# Computed volume per atom and density of crystals that contain germanium

For 6 crystals that contain germanium, volume per atom and density were calculated with r2SCAN in VASP and are tabulated below. The mean atomic mass is not a calculated result but follows from the formula.

| crystal | structure | volume per atom (Å³) | density (g/cm³) | mean atomic mass (u) |
|---|---|---|---|---|
| Ni3Ge | Cu3Au type | 11.03 | 9.36 | 62.18 |
| Ge3N4 | Fd-3m | 9.94 | 6.54 | 39.13 |
| Y2Ge3 | P-6m2 | 23.56 | 5.58 | 79.14 |
| Ge2TeS | P4/mmm | 23.44 | 5.40 | 76.23 |
| SiGe | Pmma | 21.36 | 3.92 | 50.36 |
| SiGe | R-3m | 21.39 | 3.91 | 50.36 |

The volume per atom ranges from 9.94 Å³ for Ge3N4 to 23.56 Å³ for Y2Ge3. A larger volume per atom tends to go with a higher mean atomic mass. Counter to this, the mean atomic mass of SiGe (R-3m) (50.36 u) is lower than that of Ni3Ge (62.18 u), although SiGe (R-3m) has the larger volume per atom (21.39 Å³ against 11.03 Å³).